### Computed band gaps for a set of crystals of space group C222

This table gives band gaps for 6 crystals of space group C222. The values are not measured. They were calculated with LDA, using VASP. The structures used here are not relaxed with the same method. They were relaxed earlier with PBE. The column with the mean atomic mass was not calculated. It is obtained from the formula of each crystal.

```
crystal    band gap (eV)  mean atomic mass (u)
ZrSi2O6              4.8                 27.04
HfSi2O6              4.7                 36.74
TiSi2O6              4.1                 22.23
Ti3TaO8              0.0                 37.71
HfTi3O8              2.2                 37.51
ZrHfGe2O8            2.7                 45.25
```

Among these crystals, the band gap ranges from 0.0 eV for Ti3TaO8 to 4.8 eV for ZrSi2O6. As a rule of thumb for this table, the larger the band gap, the lower the mean atomic mass. Not every pair of crystals follows it. The tendency does not hold for ZrSi2O6 and TiSi2O6. For ZrSi2O6, the band gap is 4.8 eV and the mean atomic mass is 27.04 u. For TiSi2O6, they are 4.1 eV and 22.23 u. So ZrSi2O6 has the larger band gap but the higher mean atomic mass. Consider the series TiSi2O6 4.1 eV, ZrSi2O6 4.8 eV, HfSi2O6 4.7 eV. One element is replaced by the next one down the same group, but the band gap does not change in one direction only. The 3 crystals that contain silicon have a mean band gap of 4.5 eV. The mean for the other crystals is 1.6 eV.